For 14 films that contain cadmium, we report the ionisation energy and surface energy as obtained from calculations with r2SCAN, run in VASP.

<table>
<tr><th>crystal</th><th>crystal structure</th><th>film</th><th>ionisation energy (eV)</th><th>surface energy (J/m²)</th></tr>
<tr><td>CdHg2Te2Se(11-20)</td><td>P3m1</td><td>4.6 Å</td><td>5.432</td><td>0.2</td></tr>
<tr><td>Cd2Hg3Te3Se2(010)</td><td>Cm</td><td>6.9 Å</td><td>5.377</td><td>0.2</td></tr>
<tr><td>CdTe(11-20)</td><td>wurtzite</td><td>9.2 Å</td><td>5.687</td><td>0.2</td></tr>
<tr><td>ZnCdSeS(11-20)</td><td>R3m</td><td>8.0 Å</td><td>6.102</td><td>0.3</td></tr>
<tr><td>Cd5Te4Se(100)</td><td>I-4m2</td><td>6.8 Å</td><td>5.508</td><td>0.3</td></tr>
<tr><td>CdPbSeS(11-20)</td><td>P3m1</td><td>4.1 Å</td><td>5.412</td><td>0.3</td></tr>
<tr><td>ZnCdSe2(11-20)</td><td>P3m1</td><td>6.2 Å</td><td>6.096</td><td>0.3</td></tr>
<tr><td>MgCdHg3S5(100)</td><td>Imm2</td><td>8.3 Å</td><td>5.994</td><td>0.3</td></tr>
<tr><td>CdSe(11-20)</td><td>wurtzite</td><td>6.4 Å</td><td>6.095</td><td>0.4</td></tr>
<tr><td>CdS(11-20)</td><td>wurtzite</td><td>4.1 Å</td><td>6.411</td><td>0.4</td></tr>
<tr><td>CdSiBi2(110)</td><td>I-42d</td><td>11.5 Å</td><td>4.420</td><td>0.4</td></tr>
<tr><td>CdCl2(001)</td><td>Pnnm</td><td>5.8 Å</td><td>7.604</td><td>0.4</td></tr>
<tr><td>Cd3SeS2(010)</td><td>Imm2</td><td>12.6 Å</td><td>6.034</td><td>0.5</td></tr>
<tr><td>Ga4CdAs4S(11-20)</td><td>R3m</td><td>8.0 Å</td><td>5.394</td><td>0.6</td></tr>
</table>

The ionisation energy ranges from 4.420 eV for CdSiBi2(110) up to 7.604 eV for CdCl2(001). In this table, the surface energy and the ionisation energy show no clear relation to each other.